# Computed distance to the site's neighbours, gap between filled and empty levels and change in volume per atom across point defects in crystals that contain oxygen

The table lists the distance to the site's neighbours, gap between filled and empty levels and change in volume per atom of 9 point defects in crystals that contain oxygen, calculated with r2SCAN+rVV10 in the unnamed code.

| crystal | crystal structure | defect | mean distance to neighbours (Å) | gap between filled and empty levels (eV) | change in volume (%) |
|---|---|---|---|---|---|
| MoO3 | Pnma | 25% V | 1.79 | 0.00 | -1.50 |
| GeO2 | Pbcn | Li-doped, cell of 24 atoms | 1.99 | 0.00 | 1.86 |
| AlGa3O6 | R3 | Sn-doped, cell of 40 atoms | 2.15 | 0.00 | 2.80 |
| PbO2 | Pa-3 | N-doped, cell of 48 atoms | 2.24 | 0.00 | 0.44 |
| AlAgO2 | Pna2_1 | Cd-doped, cell of 32 atoms | 2.15 | 0.00 | 2.60 |
| K2BrClO6 | R3m | I-doped, cell of 40 atoms | 1.81 | 3.92 | 1.74 |
| SrO2 | Cmcm | 25% Ba | 2.64 | 2.83 | 5.97 |
| Ta2O5 | Pmmn | 25% Sb | 1.97 | 2.10 | -0.54 |
| BaLa2PdO5 | P4/mbm | In-doped, cell of 36 atoms | 2.04 | 0.70 | 2.08 |

Of all entries, SrO2 with 25% Ba has the largest distance to the site's neighbours, 2.64 Å, and MoO3 with 25% V the smallest, 1.79 Å. As a tendency, the distance to the site's neighbours grows with the change in volume per atom across these crystals. Compare In-doped BaLa2PdO5 and N-doped PbO2: the change in volume per atom is 2.08 % for In-doped BaLa2PdO5 and 0.44 % for N-doped PbO2, yet the distance to the site's neighbours of In-doped BaLa2PdO5, 2.04 Å, is smaller than that of N-doped PbO2, 2.24 Å.